Here 14 point defects in crystals that contain phosphorus are listed with change in volume per atom and distance to the site's neighbours. These values were calculated in MACE 0.3.16 with MACE-MPA-0.

```
crystal     crystal structure                                              defect  change in volume (%)  mean distance to neighbours (Å)
Al2In2Sb3P               P3m1                                            12.5% Cd                  1.28                            2.799
GaInAsP                    Cm                                            16.7% Se                  0.07                            2.710
In6SbAs2P3               P31m                           S-doped, cell of 36 atoms                  0.15                            2.702
AlGa3P4                  Amm2                          Pb-doped, cell of 32 atoms                  2.30                            2.647
TaP                   WC type  5.56% Te, −1.2% biaxial strain in the (0001) plane                  1.12                            2.644
Al5GaSb2P4                 Cm                                              10% Mg                  0.86                            2.637
Al3In2AsP4               Imm2                          Hf-doped, cell of 30 atoms                 -0.35                            2.532
GaInSbP                  Pmm2                          Si-doped, cell of 32 atoms                 -2.04                            2.509
In2AsP                    R3m                          Zn-doped, cell of 28 atoms                 -1.54                            2.492
Al2InAsP2                P3m1                          Si-doped, cell of 24 atoms                  1.25                            2.441
AlGaInP3                   C2                          Ge-doped, cell of 36 atoms                  0.23                            2.417
AlGa2PN2                   Cm                                            12.5% Hg                  2.38                            2.310
BP                zinc blende                          Ge-doped, cell of 54 atoms                  0.74                            2.033
NbPO5                  P4/nmm                          Ge-doped, cell of 28 atoms                  4.11                            1.738
```

The distance to the site's neighbours does not follow the change in volume per atom in any clear way here. Of the crystals in the table, Ge-doped NbPO5 has the largest change in volume per atom, at 4.11 %. The smallest change in volume per atom belongs to Si-doped GaInSbP, at -2.04 %. Split the table by whether the crystals contain indium. The 8 that do have a mean change in volume per atom of -0.12 %. The others have a mean of 1.92 %.